## Results for crystals of space group Cmmm: net spin moment per atom and volume per atom

Collected below are the net spin moment per atom and volume per atom of 11 crystals of space group Cmmm, obtained from PBE calculations carried out with SIESTA.

\begin{tabular}{lrr}
\hline
crystal & net moment per atom (μB) & volume per atom (Å³) \\
\hline
Co2NiRu & 1.0 & 11.764 \\
LiFeF4 & 0.8 & 11.428 \\
KLaCrO4 & 0.3 & 13.458 \\
Ni3Ag & 0.4 & 12.657 \\
MnPtO4 & 0.5 & 10.386 \\
VFeO4 & 0.3 & 9.479 \\
TiVO4 & 0.2 & 10.391 \\
Co2NiCu & 1.0 & 11.191 \\
TaV3O8 & 0.3 & 10.534 \\
NbV3O8 & 0.3 & 10.540 \\
VSO & 0.3 & 13.396 \\
\hline
\end{tabular}

At the upper end of the volume per atom values stands KLaCrO4 with 13.458 Å³. The lower end is held by VFeO4, with 9.479 Å³. The net spin moment per atom gives little indication of the volume per atom here.